Table of Fermi velocity and density for crystals that contain hafnium

This entry recorded the Fermi velocity and density of 8 crystals that contain hafnium. All values were calculated at the r2SCAN level with VASP.

\begin{tabular}{lrrr}
\hline
crystal & structure & mean Fermi velocity (×10⁵ m/s) & density (g/cm³) \\
\hline
HfNbSi2 & R-3m & 4.196 & 7.6 \\
HfSe2 & fluorite & 4.693 & 8.0 \\
HfTiMo2 & P2/m & 4.230 & 10.2 \\
HfNbC2 & P4/mmm & 7.454 & 10.3 \\
HfMoCN & R3m & 5.352 & 11.2 \\
HfInFeCo & F-43m & 1.976 & 11.5 \\
HfTa & P-3m1 & 3.162 & 14.8 \\
HfPt2Sn & Heusler & 6.900 & 15.9 \\
\hline
\end{tabular}

No crystal in the table exceeded HfPt2Sn in density, which came to 15.9 g/cm³, and none fell below HfNbSi2, at 7.6 g/cm³. The Fermi velocity of a crystal here gave no useful indication of its density.